Point defects in crystals that contain silicon, calculated maximum shift of a host atom and outward shift of the neighbours

The table lists the maximum shift of a host atom and outward shift of the neighbours of 10 point defects in crystals that contain silicon, calculated with Tersoff in LAMMPS.

| crystal | crystal structure | defect | max. shift of a host atom (Å) | mean outward shift of neighbours (Å) |
|---|---|---|---|---|
| Si3Ge | R3 | Si vacancy (site 3 of 5), cell of 23 atoms | 0.278 | 0.2 |
| Si5C3 | P3m1 | Si-on-C antisite (site 2 of 3), cell of 32 atoms | 0.444 | 0.2 |
| SiC | P6_3mc | C vacancy (site 1 of 2), cell of 71 atoms | 0.080 | 0.1 |
| SiGe3 | R-3m | Ge-on-Si antisite, cell of 72 atoms | 0.037 | 0.0 |
| Si2Ge | Imm2 | Si-on-Ge antisite, cell of 30 atoms | 0.035 | 0.0 |
| Si5Ge2 | Cm | Si vacancy (site 8 of 10), cell of 27 atoms | 0.590 | -0.1 |
| Si7Ge | Pm | Si vacancy (site 5 of 7), cell of 31 atoms | 0.894 | -0.3 |
| SiO2 | Imma | O vacancy (site 1 of 3), cell of 35 atoms | 0.441 | -0.3 |
| Si | R-3 | Si vacancy (site 2 of 2), cell of 31 atoms | 1.123 | -0.4 |
| Si3Ge2 | R-3m | Si vacancy (site 2 of 3), cell of 29 atoms | 2.434 | -0.6 |

Outward shift of the neighbours and maximum shift of a host atom tend to run opposite ways: a larger outward shift of the neighbours mostly means a smaller maximum shift of a host atom. The Si vacancy in Si3Ge is an exception: its outward shift of the neighbours is larger than that of the Si-on-Ge antisite in Si2Ge (0.2 Å against 0.0 Å), yet its maximum shift of a host atom is larger (0.278 Å against 0.035 Å).